We calculated the gap between filled and empty levels and change in volume per atom of 6 palladium-doped crystals with PBEsol, using Quantum ESPRESSO 7.5. The results are collected in the table.

```
crystal    crystal structure                      defect  gap between filled and empty levels (eV)  change in volume (%)
Ti2GaCuO6                 R3  Pd-doped, cell of 40 atoms                                     0.000                  1.37
TiO2                    Pbcn  Pd-doped, cell of 24 atoms                                     1.209                  0.59
SrTiO3      cubic perovskite  Pd-doped, cell of 40 atoms                                     1.105                  0.12
LiTaO3                   R3c  Pd-doped, cell of 40 atoms                                     0.000                  1.92
HfTiO4                P2_1/m  Pd-doped, cell of 24 atoms                                     0.807                  1.13
LiH                rock salt  Pd-doped, cell of 54 atoms                                     0.000                  0.88
```

The gap between filled and empty levels and the change in volume per atom mostly moved in opposite directions: where the gap between filled and empty levels was larger, the change in volume per atom was usually smaller. The trend did not hold for Pd-doped TiO2 and Pd-doped SrTiO3: Pd-doped TiO2 had the larger gap between filled and empty levels (1.209 eV, against 1.105 eV for Pd-doped SrTiO3), but its change in volume per atom, 0.59 %, was larger than that of Pd-doped SrTiO3, 0.12 %.